Listed here are 10 crystals of space group P6_3/mmc together with their net spin moment per atom and volume per atom, which were obtained from PBE calculations in VASP. As for the mean atomic mass, it is fixed by the formula and does not depend on the calculations.

| crystal | net moment per atom (μB) | volume per atom (Å³) | mean atomic mass (u) |
|---|---|---|---|
| Hf9V4As | 0.0 | 19.5 | 134.65 |
| Hf2Cr3Ir | 0.0 | 15.2 | 117.53 |
| Ta2V3Ge | 0.0 | 15.2 | 97.89 |
| Hf2Fe3Si | 0.7 | 14.1 | 92.10 |
| TiTaFe6 | 1.3 | 12.7 | 70.49 |
| LuMnSi3 | 0.2 | 15.5 | 62.83 |
| Zr2Ti2Fe5Ni3 | 0.5 | 13.5 | 61.12 |
| Ba2Ca2Al3Fe2 | 0.0 | 26.6 | 60.83 |
| Sc2V3Sn | 0.0 | 18.1 | 60.24 |
| SrMg2Co9 | 1.1 | 14.0 | 55.55 |

There is a general tendency for the net spin moment per atom to be smaller where the volume per atom is larger. An exception is LuMnSi3: its volume per atom (15.5 Å³) is larger than that of Hf2Cr3Ir (15.2 Å³), yet its net spin moment per atom, 0.2 μB, is larger than that of Hf2Cr3Ir (0.0 μB). The 3 crystals that contain vanadium have a mean net spin moment per atom of 0.0 μB, compared with 0.5 μB for the rest.